The table lists the mean nearest-neighbour distance and formation energy of 10 crystals of space group Cm, calculated with PET-OMat-S in UPET 0.3.1. The mean atomic mass is not a result of the calculations but follows from the formula.

<table>
<tr><th>crystal</th><th>mean nearest-neighbour distance (Å)</th><th>mean atomic mass (u)</th><th>formation energy (eV/atom)</th></tr>
<tr><td>MgZnTe2</td><td>2.71</td><td>86.2</td><td>−0.665</td></tr>
<tr><td>In4As3P</td><td>2.63</td><td>89.4</td><td>−0.226</td></tr>
<tr><td>GaInSbAs</td><td>2.61</td><td>95.3</td><td>−0.168</td></tr>
<tr><td>In2AsP</td><td>2.61</td><td>83.9</td><td>−0.226</td></tr>
<tr><td>Ga4As2PN</td><td>2.21</td><td>59.2</td><td>−0.251</td></tr>
<tr><td>Al3GaB2AsP5</td><td>2.16</td><td>33.5</td><td>−0.313</td></tr>
<tr><td>Al3GaB2P6</td><td>2.15</td><td>29.8</td><td>−0.337</td></tr>
<tr><td>Hf2Ti3MoN6</td><td>2.13</td><td>56.7</td><td>−1.543</td></tr>
<tr><td>YGa2InN4</td><td>2.11</td><td>49.9</td><td>−0.343</td></tr>
<tr><td>Si3GeC4</td><td>1.80</td><td>25.6</td><td>0.428</td></tr>
</table>

- As a tendency, the mean nearest-neighbour distance increases with the mean atomic mass.
- Compared with MgZnTe2, GaInSbAs goes against the tendency. Its mean atomic mass is higher (95.3 u against 86.2 u), but its mean nearest-neighbour distance is smaller (2.61 Å against 2.71 Å).
- The values of mean nearest-neighbour distance span from 2.71 Å for MgZnTe2 down to 1.80 Å for Si3GeC4.